For 6 crystals of space group P4/nmm, the band gaps were calculated with PBEsol, using Quantum ESPRESSO. The results are given in the following table. The atomic positions and cell shapes were taken from an earlier relaxation with PBE+D3(BJ). The mean atomic mass required no calculation of the crystal and was obtained from the formula alone.

```json
[
  {"crystal": "MgSnO2", "mean atomic mass (u)": 43.8, "band gap (eV)": 1.5},
  {"crystal": "SrO", "mean atomic mass (u)": 51.8, "band gap (eV)": 3.1},
  {"crystal": "CdSnO2", "mean atomic mass (u)": 65.8, "band gap (eV)": 1.0},
  {"crystal": "SnO", "mean atomic mass (u)": 67.4, "band gap (eV)": 0.0},
  {"crystal": "BaO", "mean atomic mass (u)": 76.7, "band gap (eV)": 3.4},
  {"crystal": "PbO", "mean atomic mass (u)": 111.6, "band gap (eV)": 1.2}
]
```

The band gap ranged from 0.0 eV for SnO to 3.4 eV for BaO. No clear relation between the band gap and the mean atomic mass was evident in this table. Among the crystals in the table, 3 contain tin. Their mean band gap was 0.8 eV, while that of the others was 2.6 eV.